The table below lists the minimum direct gap, ionisation energy and electron affinity of 10 sheets that contain sulfur. I calculated all values with PBE in PySCF. All structures come from an earlier relaxation with PBE+D3(BJ).

```
crystal                form  minimum direct gap (eV)  ionisation energy (eV)  electron affinity (eV)
In2SeS             2 layers                      1.2                   5.838                     4.6
WMoS4              2 layers                      1.7                   5.361                     4.2
MoS2           single layer                      1.8                   5.854                     4.1
Hf3SeS5        single layer                      1.8                   6.368                     5.2
SnS2               2 layers                      1.7                   7.010                     5.6
PtS2               4 layers                      1.0                   5.099                     4.7
Mo2Se3S            2 layers                      1.3                   5.302                     4.1
HfS2           single layer                      2.1                   6.577                     5.2
Au2WS4             2 layers                      1.1                   4.963                     4.0
WS2      parallel, S over S                      1.9                   5.494                     3.8
```

A larger minimum direct gap usually goes with a higher ionisation energy here. Compare WS2 with SnS2. Although WS2 has the larger minimum direct gap, 1.9 eV against 1.7 eV, its ionisation energy of 5.494 eV is lower than that of SnS2, 7.010 eV.

The ionisation energy ranges from 4.963 eV for Au2WS4 to 7.010 eV for SnS2. If I take the 3 crystals that contain tungsten, their ionisation energies average 5.273 eV. For the rest of the table the average is 6.007 eV.